## Maximum atomic spin moment and defect formation energy for a set of point defects in crystals that contain titanium

Calculations with PBEsol in VASP gave the maximum atomic spin moment and defect formation energy of 18 point defects in crystals that contain titanium, which are listed here.

| crystal | crystal structure | defect | max. spin moment of an atom (μB) | defect formation energy (eV) |
|---|---|---|---|---|
| LiTi2InO6 | R3 | In vacancy, cell of 39 atoms | 0.363 | 8.634 |
| CsTiF3 | cubic perovskite | Cs vacancy, cell of 39 atoms | 1.573 | 0.439 |
| KNaTiO3 | C2/c | Na vacancy, cell of 35 atoms | 0.123 | 4.113 |
| Zr3TiO8 | I-42m | Zr vacancy (8-fold site), cell of 23 atoms | 0.468 | 16.667 |
| SrTiO3 | cubic perovskite | Ti vacancy, cell of 34 atoms | 0.283 | 15.442 |
| Ti2Pt2SiGe | R3m | Ti-on-Pt antisite (next to 3 Ge, 1 Si and 4 Ti), cell of 24 atoms | 1.162 | 4.665 |
| BaTiO3 | Amm2 | Ti vacancy, cell of 29 atoms | 0.372 | 14.525 |
| Ba3ZrTi2O9 | P-3m1 | O interstitial, cell of 31 atoms | 1.047 | 4.244 |
| Ti3VO8 | Cm | O vacancy (site 7 of 8), cell of 35 atoms | 1.377 | 4.959 |
| Ti2AlCuO6 | R3 | Cu vacancy, cell of 39 atoms | 0.266 | −0.200 |
| ZrHfTi2O8 | Pm | H interstitial, cell of 25 atoms | 0.296 | 0.724 |
| Ba2ZrTiO6 | Pmm2 | Ti vacancy, cell of 39 atoms | 0.598 | 14.846 |
| TiPtGe | half-Heusler | Ti-on-Pt antisite, cell of 48 atoms | 1.130 | 4.467 |
| TiVBe4 | F-43m | Be vacancy, cell of 23 atoms | 1.450 | 2.360 |
| TiVO4 | Cmmm | H interstitial, cell of 25 atoms | 1.116 | −0.107 |
| ZrTiMn2O6 | R3 | Mn-on-Ti antisite, cell of 40 atoms | 4.330 | 4.104 |
| Mg4ZrTiO8 | C2/m | Mg vacancy (4-fold site), cell of 27 atoms | 0.701 | 8.867 |
| TiTaO4 | Cmmm | Ti-on-Ta antisite, cell of 24 atoms | 0.347 | −1.474 |

The defect formation energy and the maximum atomic spin moment show no clear relation in this table. The Na vacancy in KNaTiO3 and the Mn-on-Ti antisite in ZrTiMn2O6 have nearly the same defect formation energy (4.113 eV and 4.104 eV), but their maximum atomic spin moment differs clearly: 0.123 μB against 4.330 μB. The largest maximum atomic spin moment in the table belongs to the Mn-on-Ti antisite in ZrTiMn2O6, at 4.330 μB. The smallest maximum atomic spin moment belongs to the Na vacancy in KNaTiO3, at 0.123 μB. The defects considered are neutral. Their energies are given relative to the pure elements as the source and sink of atoms.